Crystals with the Heusler structure compared by density and lattice parameter a

The table below gives the calculated density and lattice parameter a of 10 crystals with the Heusler structure, obtained with PET-MAD-S 1.6 in UPET 0.3.1.

```
crystal	density (g/cm³)	a (Å)
TaCu2W	14.46	6.091
NbPtRu2	13.53	6.220
Mn2WSn	12.36	6.051
Ag2PdSn	10.25	6.586
AlGaRh2	9.43	5.974
LiAg2Pb	9.11	6.793
LiPd2Ge	8.87	6.028
LiZnPd2	8.78	5.997
AlGaNi2	7.53	5.737
Ba2AuSb	7.01	8.252
```

Of these crystals, Ba2AuSb has the largest lattice parameter a, at 8.252 Å, whilst AlGaNi2 has the smallest lattice parameter a, at 5.737 Å. Knowing the density of a crystal here says little about its lattice parameter a.